Calculated effective electron mass, mean nearest-neighbour distance and band gap of crystals that contain fluorine

Here we compare 13 crystals that contain fluorine in terms of their effective electron mass, mean nearest-neighbour distance and band gap. The values were computed with r2SCAN, using VASP. The mean atomic mass column needs no calculation, since it is fixed by the formula of each crystal.

<table>
<tr><th>crystal</th><th>electron mass (mₑ)</th><th>mean nearest-neighbour distance (Å)</th><th>band gap (eV)</th><th>mean atomic mass (u)</th></tr>
<tr><td>LiAsF6 (R-3)</td><td>1.00</td><td>1.776</td><td>6.519</td><td>24</td></tr>
<tr><td>PbF2 (P4_12_12)</td><td>0.69</td><td>2.326</td><td>4.723</td><td>82</td></tr>
<tr><td>BaCaF4 (P4/mmm)</td><td>0.66</td><td>2.464</td><td>6.789</td><td>42</td></tr>
<tr><td>KSrCO3F (P-6m2)</td><td>0.61</td><td>1.832</td><td>4.713</td><td>29</td></tr>
<tr><td>MnF2 (P4_2/mnm)</td><td>0.53</td><td>2.090</td><td>3.070</td><td>31</td></tr>
<tr><td>SnF3 (Fm-3m)</td><td>0.50</td><td>2.033</td><td>3.281</td><td>44</td></tr>
<tr><td>PbF3 (Fm-3m)</td><td>0.47</td><td>2.127</td><td>2.293</td><td>66</td></tr>
<tr><td>KZnF3 (cubic perovskite)</td><td>0.46</td><td>2.193</td><td>4.578</td><td>32</td></tr>
<tr><td>SnPb3F12 (P4/mmm)</td><td>0.46</td><td>2.076</td><td>2.263</td><td>61</td></tr>
<tr><td>La2In2N3F3 (Pm)</td><td>0.39</td><td>2.220</td><td>1.756</td><td>61</td></tr>
<tr><td>TlSbF8 (Amm2)</td><td>0.39</td><td>1.985</td><td>1.864</td><td>48</td></tr>
<tr><td>Al4N3F3 (C2)</td><td>0.38</td><td>1.863</td><td>3.765</td><td>21</td></tr>
<tr><td>TlF (CsCl type)</td><td>0.23</td><td>2.906</td><td>1.710</td><td>112</td></tr>
</table>

Crystals with a larger effective electron mass mostly show a larger band gap too, even if a few do not follow this pattern. A counterexample is provided by SnPb3F12 and Al4N3F3. With an effective electron mass of 0.46 mₑ, SnPb3F12 lies above Al4N3F3 at 0.38 mₑ, but its band gap, at 2.263 eV, is smaller than the 3.765 eV found for Al4N3F3. Of the crystals in the table, BaCaF4 has the largest band gap, at 6.789 eV, and TlF the smallest, at 1.710 eV.